## Densities of states near the Fermi level of crystals that contain silicon

This table gathers calculated densities of states near the Fermi level for 14 crystals that contain silicon. The calculations were done in VASP with r2SCAN. Before these calculations, the structures were relaxed with a different method, PBEsol. The mean atomic mass simply follows from each formula and does not come from the calculations.

```
crystal     structure  mean atomic mass (u)  DOS within 0.2 eV of the Fermi level (states/eV per atom)
CoNi2Si6        P-3m1                    38                                                       0.13
Si3Ge2SnC2       P3m1                    47                                                       0.21
PdPtSi           Amm2                   110                                                       0.21
Li4Au2SiSn        R3m                    71                                                       0.24
YAlSi            Cmcm                    48                                                       0.26
Y3Si2Br         P-3m1                    67                                                       0.26
Ni2SiGe        P2_1/m                    55                                                       0.27
TiNiSi2          Pmmn                    41                                                       0.30
IrRuSi4          R-3m                    68                                                       0.37
CeAlSi         I4_1md                    65                                                       0.37
CoNiSi2          P2_1                    43                                                       0.38
NiWSi2         P4/mmm                    75                                                       0.42
ZrPtSi4          Amm2                    66                                                       0.43
ZrHfNi4Si4       Cmmm                    62                                                       0.50
```

For these crystals, the density of states near the Fermi level and the mean atomic mass seem to vary independently of each other. Of the crystals in the table, ZrHfNi4Si4 has the highest density of states near the Fermi level, at 0.50 states/eV per atom, and CoNi2Si6 has the lowest density of states near the Fermi level, at 0.13 states/eV per atom.